All entries in the table come from PBEsol calculations in VASP and give the formation energy and electronic permittivity of 10 crystals that contain magnesium.

```
crystal    structure  formation energy (eV/atom)  electronic relative permittivity
Mg3CdF8         Cmmm                     -3.1928                              2.16
SrMgF4        P4/nmm                     -3.5973                              2.26
Mg4GeSnO8       P2/m                     -2.3662                              3.55
Mg4ZnCdO6       P2/m                     -2.2511                              3.94
MgZn2O3        I-4m2                     -1.8874                              4.22
MgTiAl2O6        R-3                     -3.0088                              4.31
Mg2ZnCdO4       P4mm                     -1.9463                              4.55
CaMgSe2         C2/m                     -1.5266                              4.94
MgZrAl2O6     P4/mmm                     -2.7989                              5.20
MgTe          P6_3mc                     -0.8220                              5.58
```

MgTe has the highest formation energy (-0.8220 eV/atom) and SrMgF4 the lowest formation energy (-3.5973 eV/atom). Across the table, a higher formation energy and a higher electronic permittivity generally occur together. The trend does not hold for MgZn2O3 and MgZrAl2O6, among others: MgZn2O3 has the higher formation energy of the two (-1.8874 eV/atom against -2.7989 eV/atom) but a lower electronic permittivity (4.22 against 5.20).